This table covers 7 films that contain tellurium. It shows the minimum direct gap and electron affinity of each. The values were computed with r2SCAN+D4, using VASP 6.6.1. The geometry of each crystal was first relaxed with r2SCAN.

```
crystal        crystal structure    film  minimum direct gap (eV)  electron affinity (eV)
Hg2TeS(11-20)                R3m   8.8 Å                    0.993                    4.40
HgCdTe2(110)              Pmc2_1  11.9 Å                    1.089                    4.22
Cd2TeSe(100)              P4/nmm   4.2 Å                    0.967                    3.99
CdTe(10-10)             wurtzite   4.0 Å                    2.143                    3.42
Bi2TeO2(101)              I4/mmm  11.4 Å                    1.082                    3.29
YbTe(001)              rock salt   9.3 Å                    2.006                    2.88
MgTe(11-20)             wurtzite   9.2 Å                    3.347                    2.85
```

Of all crystals here, Hg2TeS(11-20) has the largest electron affinity. Its value is 4.40 eV. The smallest electron affinity is that of MgTe(11-20), at 2.85 eV. The minimum direct gap mostly falls as the electron affinity grows. A few crystals may break this pattern. Hg2TeS(11-20) and Cd2TeSe(100) go against this tendency. Hg2TeS(11-20) has the larger electron affinity, 4.40 eV against 3.99 eV. Yet its minimum direct gap is larger, 0.993 eV against 0.967 eV. A similar electron affinity does not mean a similar minimum direct gap. YbTe(001) and MgTe(11-20) show this. Their electron affinities are 2.88 eV and 2.85 eV, their minimum direct gaps 2.006 eV and 3.347 eV.